## A table of density of states near the Fermi level and formation energy for crystals that contain niobium

The table lists density of states near the Fermi level and formation energy for 7 crystals that contain niobium. All values were obtained from PBE calculations in Quantum ESPRESSO.

```
crystal	structure	DOS within 0.2 eV of the Fermi level (states/eV per atom)	formation energy (eV/atom)
NbV2Zn	Ama2	1.66	0.06
NbAl2Ni	Heusler	1.00	-0.17
TaNbPtRu5	Pmm2	0.96	-0.30
NbAl	WC type	0.67	-0.19
Nb2WMo2	Fmm2	0.57	-0.04
TiNbC2	P4/mmm	0.32	-0.78
Zr2Hf2NbN5	I4/mmm	0.31	-1.59
```

With 1.66 states/eV per atom, the density of states near the Fermi level of NbV2Zn is the highest in the set. At the other end, Zr2Hf2NbN5 has 0.31 states/eV per atom. A higher density of states near the Fermi level mostly goes with a higher formation energy, though not in every case. An exception is TaNbPtRu5, whose density of states near the Fermi level of 0.96 states/eV per atom exceeds that of Nb2WMo2 (0.57 states/eV per atom), yet whose formation energy (-0.30 eV/atom) is lower than that of Nb2WMo2 (-0.04 eV/atom).